**The net spin moment per atom and volume per atom of crystals of three elements**

Calculations with PBE, performed in VASP, provide the net spin moment per atom and volume per atom of 9 crystals of three elements, which are shown in the table.

| crystal | structure | net moment per atom (μB) | volume per atom (Å³) |
|---|---|---|---|
| Mn3SeS2 | I-4m2 | 2.5 | 23.6 |
| Mn7Zn5B3 | Pmma | 1.0 | 11.4 |
| Zr3Fe3C | Fd-3m | 0.6 | 15.1 |
| TiCr2Ge6 | C222 | 0.2 | 14.9 |
| Ta3Fe2Ge | Fd-3m | 0.2 | 14.8 |
| YIn2Ni9 | P4/mbm | 0.1 | 13.6 |
| MgCrAs | Pnma | 0.0 | 17.2 |
| NiPt6B3 | Cm | 0.0 | 12.6 |
| Lu2FeAs2 | Cmc2_1 | 0.0 | 19.6 |

Knowing the net spin moment per atom of a crystal in this table does not allow a reliable guess at its volume per atom. With PBE, calculated volumes are usually a little larger than measured ones. The densities are correspondingly slightly too low.